## Minimum direct gap and surface energy calculated for films that contain oxygen

Calculated values of minimum direct gap and surface energy are given below for 12 films that contain oxygen. All were obtained with HSE06 using VASP.

| crystal | crystal structure | film | minimum direct gap (eV) | surface energy (J/m²) |
|---|---|---|---|---|
| Sr3SiO(100) | Pnma | 14.1 Å | 0.415 | 0.602 |
| KTlO(010) | C2/m | 7.2 Å | 2.050 | 0.233 |
| Ga2O3(010) | Pbcn | 10.0 Å | 2.711 | 1.587 |
| Zn2GaNO2(100) | Cmc2_1 | 14.4 Å | 2.778 | 0.829 |
| ZnGeO3(001) | Pnma | 7.5 Å | 3.178 | 1.196 |
| LiInSi2O6(001) | C2/c | 7.6 Å | 3.292 | 1.433 |
| SrSnO3(001) | Pnma | 5.7 Å | 3.541 | 1.086 |
| Li2O(010) | Pnma | 4.6 Å | 3.691 | 0.824 |
| GaHO2(010) | Pnma | 7.4 Å | 4.371 | 1.298 |
| ZrGeO4(101) | I4_1/a | 4.4 Å | 5.154 | 1.058 |
| SiO2(110) | rutile | 8.9 Å | 5.633 | 1.405 |
| SrTa2O6(10-11) | P-31m | 10.4 Å | 6.039 | 0.711 |

The highest surface energy in the table is found for Ga2O3(010) (1.587 J/m²), the lowest for KTlO(010) (0.233 J/m²). No clear relation between the surface energy and the minimum direct gap is apparent in this table. The surface energy of LiInSi2O6(001) (1.433 J/m²) is nearly the same as that of SiO2(110) (1.405 J/m²), but the minimum direct gap differs clearly: 3.292 eV against 5.633 eV.